# Crystals that contain tantalum: density and formation energy

The table lists the density and formation energy of 11 crystals that contain tantalum, calculated with PBEsol in VASP 6.6.1. Mean atomic masses come from the chemical formulas, not from the calculations.

| crystal | density (g/cm³) | formation energy (eV/atom) | mean atomic mass (u) |
|---|---|---|---|
| Ta2Nb3N5 (P-6m2) | 11.082 | -1.3712 | 71.1 |
| Ti2TaVMo2 (Imm2) | 8.991 | 0.0978 | 86.6 |
| ScTa2VO8 (Imm2) | 7.126 | -2.9535 | 48.8 |
| Ba2CaTa3O9 (P-3m1) | 8.335 | -2.9451 | 66.8 |
| TaNbTl2O6 (P4/mmm) | 9.838 | -2.1947 | 77.9 |
| CaTa2PbO6 (I-42m) | 9.221 | -2.5353 | 70.5 |
| Ta2Nb3V2C7 (R3m) | 9.448 | -0.5861 | 59.0 |
| HfTiTaNbN4 (P2) | 11.065 | -1.5739 | 69.5 |
| Y4TaNb2SbO16 (C2) | 6.283 | -3.1144 | 45.8 |
| Ta2NbP3 (P-62m) | 9.762 | -1.0403 | 91.3 |
| Sr2CaTa3O9 (P4/mmm) | 7.739 | -2.9484 | 60.1 |

Crystals with a higher formation energy tend to have a higher density, though not in every case. Ti2TaVMo2 runs against this: its formation energy is higher than that of TaNbTl2O6 (0.0978 eV/atom against -2.1947 eV/atom), yet its density is lower (8.991 g/cm³ against 9.838 g/cm³). The highest density is found for Ta2Nb3N5 and the lowest for Y4TaNb2SbO16, with 11.082 g/cm³ and 6.283 g/cm³. Averaged over the 6 crystals that contain oxygen, the density is 8.090 g/cm³, against 10.070 g/cm³ for the rest.